**Crystals that contain antimony: density, formation energy and mean nearest-neighbour distance**

For 9 crystals that contain antimony, the density, formation energy and mean nearest-neighbour distance were calculated with MACE-MPA-0, using MACE 0.3.16. The results are given in the following table. The mean atomic mass given in the table was not a result of the calculations but followed directly from the chemical formula.

```
crystal        structure  density (g/cm³)  mean atomic mass (u)  formation energy (eV/atom)  mean nearest-neighbour distance (Å)
MgIn2SbP          P6_3mc             5.03                  81.3                       -0.17                               2.7740
Li2CuSb            F-43m             5.27                  49.8                       -0.42                               2.7323
Na3SbS4          P-42_1c             2.73                  39.9                       -0.78                               2.5894
Al8Ga2Sb5AsP4         C2             3.84                  58.1                       -0.30                               2.4848
Al3Ga4SbAs6        I-4m2             4.53                  66.5                       -0.35                               2.4972
Mn2In3Rh2Sb           Pm             8.80                  97.7                       -0.12                               2.7455
KSbO3                R-3             4.34                  41.8                       -1.79                               2.1440
Ga4Sb3P             Amm2             5.10                  84.4                       -0.18                               2.5291
Au3Pd3Sb2           R-3m            12.79                 144.2                       -0.20                               2.7832
```

In most cases, a higher mean atomic mass was accompanied by a higher formation energy. An exception to this tendency was Au3Pd3Sb2: its mean atomic mass was higher than that of MgIn2SbP (144.2 u against 81.3 u), yet its formation energy was lower (-0.20 eV/atom against -0.17 eV/atom).